PBE calculations in GPAW supply the maximum atomic spin moment and formation energy for the 7 crystals of three elements of this table. The mean atomic mass is not a calculated result but follows from the formula.

```
crystal,structure,max. spin moment of an atom (μB),formation energy (eV/atom),mean atomic mass (u)
FeCu2Sn,Amm2,2.3,0.09,75.41
FeAsO4,Cmcm,3.9,-1.10,32.46
Sc2MnSe4,spinel,4.1,-1.34,65.82
Fe2SeS,P2_1/m,2.6,-0.16,55.68
GaFe6Pt,P4/mmm,2.6,-0.08,74.98
Ga2FeSe4,I-42m,3.1,-0.46,73.03
Mn2PI,R-3m,3.6,-0.20,66.94
```

As a rule, the maximum atomic spin moment is smaller where the formation energy is higher, with some exceptions. Mn2PI has a higher formation energy than Ga2FeSe4 (-0.20 eV/atom against -0.46 eV/atom). Its maximum atomic spin moment, at 3.6 μB, is nevertheless larger than the 3.1 μB of Ga2FeSe4. Of the crystals listed, Sc2MnSe4 has the largest maximum atomic spin moment, at 4.1 μB, and FeCu2Sn the smallest, at 2.3 μB.